Shear modulus, linear thermal expansion coefficient at 300 K, Grüneisen parameter and bulk modulus of crystals that contain platinum from calculation

The shear modulus, linear thermal expansion coefficient at 300 K, Grüneisen parameter and bulk modulus in this table belong to 13 crystals that contain platinum and result from calculations with PET-OMAD-S in UPET.

```json
[
  {"crystal": "PtIr3 (Cu3Au type)", "shear modulus (GPa)": 198.6, "linear thermal expansion at 300 K (×10⁻⁶/K)": 7.72, "Grüneisen parameter at 300 K": 2.707, "bulk modulus (GPa)": 326},
  {"crystal": "TaPt (Pmma)", "shear modulus (GPa)": 109.1, "linear thermal expansion at 300 K (×10⁻⁶/K)": 7.58, "Grüneisen parameter at 300 K": 2.290, "bulk modulus (GPa)": 253},
  {"crystal": "AuPt3 (Cu3Au type)", "shear modulus (GPa)": 40.0, "linear thermal expansion at 300 K (×10⁻⁶/K)": 8.65, "Grüneisen parameter at 300 K": 2.379, "bulk modulus (GPa)": 239},
  {"crystal": "CuPt3 (Cu3Au type)", "shear modulus (GPa)": 74.1, "linear thermal expansion at 300 K (×10⁻⁶/K)": 9.19, "Grüneisen parameter at 300 K": 2.310, "bulk modulus (GPa)": 236},
  {"crystal": "ZnPt6Sn (Fm-3m)", "shear modulus (GPa)": 70.5, "linear thermal expansion at 300 K (×10⁻⁶/K)": 12.45, "Grüneisen parameter at 300 K": 3.160, "bulk modulus (GPa)": 223},
  {"crystal": "AgPt3 (Cu3Au type)", "shear modulus (GPa)": 64.8, "linear thermal expansion at 300 K (×10⁻⁶/K)": 9.17, "Grüneisen parameter at 300 K": 2.300, "bulk modulus (GPa)": 219},
  {"crystal": "Al3Pt5 (Cmmm)", "shear modulus (GPa)": 75.0, "linear thermal expansion at 300 K (×10⁻⁶/K)": 11.22, "Grüneisen parameter at 300 K": 2.618, "bulk modulus (GPa)": 209},
  {"crystal": "HfPt (Cmcm)", "shear modulus (GPa)": 62.4, "linear thermal expansion at 300 K (×10⁻⁶/K)": 8.00, "Grüneisen parameter at 300 K": 1.919, "bulk modulus (GPa)": 181},
  {"crystal": "AlCuPt (Imm2)", "shear modulus (GPa)": 60.9, "linear thermal expansion at 300 K (×10⁻⁶/K)": 13.16, "Grüneisen parameter at 300 K": 2.359, "bulk modulus (GPa)": 173},
  {"crystal": "CdPt (WC type)", "shear modulus (GPa)": 47.1, "linear thermal expansion at 300 K (×10⁻⁶/K)": 12.46, "Grüneisen parameter at 300 K": 2.375, "bulk modulus (GPa)": 156},
  {"crystal": "HfPtSi (half-Heusler)", "shear modulus (GPa)": 59.6, "linear thermal expansion at 300 K (×10⁻⁶/K)": 7.49, "Grüneisen parameter at 300 K": 1.749, "bulk modulus (GPa)": 155},
  {"crystal": "YPtBi (half-Heusler)", "shear modulus (GPa)": 45.0, "linear thermal expansion at 300 K (×10⁻⁶/K)": 11.48, "Grüneisen parameter at 300 K": 1.944, "bulk modulus (GPa)": 91},
  {"crystal": "PdPt2Te6 (R-3)", "shear modulus (GPa)": 30.6, "linear thermal expansion at 300 K (×10⁻⁶/K)": 16.85, "Grüneisen parameter at 300 K": 2.096, "bulk modulus (GPa)": 73}
]
```

- PtIr3 has the highest bulk modulus in the table, 326 GPa, and PdPt2Te6 has the lowest, 73 GPa.
- In general, a higher shear modulus goes with a higher bulk modulus in this table.
- The tendency breaks for HfPt and AuPt3. With 62.4 GPa against 40.0 GPa, the shear modulus of HfPt is higher, yet its bulk modulus (181 GPa) is lower than that of AuPt3 (239 GPa).
- Take the series CuPt3 236 GPa, AgPt3 219 GPa, AuPt3 239 GPa: one element moves down its group, and the bulk modulus shows no uniform rise or fall.